### Computed Poisson's ratio, transverse speed of sound and extinction coefficient at 589 nm across a set of crystals that contain germanium

All values of Poisson's ratio, transverse speed of sound and extinction coefficient at 589 nm in this table come from r2SCAN calculations performed with VASP on 6 crystals that contain germanium.

| crystal | Poisson's ratio | transverse speed of sound (km/s) | extinction coefficient at 589 nm |
|---|---|---|---|
| SrGeO3 (cubic perovskite) | 0.2124 | 4.7 | 0.17 |
| GeSiO3 (cubic perovskite) | 0.2559 | 5.2 | 0.00 |
| CdGeP2 (I-42d) | 0.2757 | 2.9 | 0.45 |
| MgGeP2 (I-42d) | 0.2883 | 3.5 | 0.00 |
| TiGeO3 (cubic perovskite) | 0.3003 | 4.4 | 0.00 |
| IrGe (Pnma) | 0.3336 | 2.2 | 2.18 |

Splitting the table into the 3 crystals that contain oxygen and the rest gives mean values of extinction coefficient at 589 nm of 0.06 and 0.88, respectively. Moving to entries with a higher extinction coefficient at 589 nm, one usually finds that the transverse speed of sound is lower. Compared with MgGeP2, SrGeO3 has a higher extinction coefficient at 589 nm (0.17 vs. 0.00) and still a higher transverse speed of sound (4.7 km/s vs. 3.5 km/s), contrary to the trend.